For 10 crystals that contain sulfur, the table gives the formation energy, density of states near the Fermi level and mean nearest-neighbour distance as calculated in the unnamed plane-wave code at the PBE+D3(BJ) level. Mean atomic masses need no calculation of the kind above. They are read off the chemical formula.

| crystal | mean atomic mass (u) | formation energy (eV/atom) | DOS within 0.2 eV of the Fermi level (states/eV per atom) | mean nearest-neighbour distance (Å) |
|---|---|---|---|---|
| TiS2 (CdI2 type) | 37.3 | -1.431 | 0.18 | 2.4089 |
| NbSbS4 (P2/m) | 57.2 | -0.712 | 0.20 | 2.4931 |
| VInSe2S2 (P3m1) | 64.6 | -0.416 | 0.58 | 2.5282 |
| NbSnSe2S2 (Cm) | 72.3 | -0.537 | 0.48 | 2.5405 |
| TaSn2SeS5 (Cm) | 73.1 | -0.671 | 0.22 | 2.4922 |
| NbW2Se2S4 (Cm) | 83.0 | -0.901 | 0.34 | 2.4425 |
| NbReSe2S2 (P3m1) | 83.5 | -0.654 | 0.74 | 2.4667 |
| NbTeS (P-6m2) | 84.2 | -0.774 | 1.16 | 2.6393 |
| PbSO (P4/nmm) | 85.1 | -0.297 | 0.75 | 2.5202 |
| Ta2Se3S (P3m1) | 105.1 | -0.906 | 0.77 | 2.5508 |

The mean nearest-neighbour distance is largest for NbTeS, at 2.6393 Å, and smallest for TiS2, at 2.4089 Å. Compared pair by pair, the crystal whose density of states near the Fermi level is higher usually has the larger mean nearest-neighbour distance too.

The tendency does not hold for NbW2Se2S4 and NbSbS4. Although NbW2Se2S4 has a higher density of states near the Fermi level (0.34 states/eV per atom against 0.20 states/eV per atom), its mean nearest-neighbour distance of 2.4425 Å is smaller than the 2.4931 Å of NbSbS4. NbReSe2S2 and NbSnSe2S2 also go against the tendency. With 0.74 states/eV per atom, NbReSe2S2 has a higher density of states near the Fermi level than NbSnSe2S2 with 0.48 states/eV per atom. Its mean nearest-neighbour distance is nevertheless smaller: 2.4667 Å against 2.5405 Å.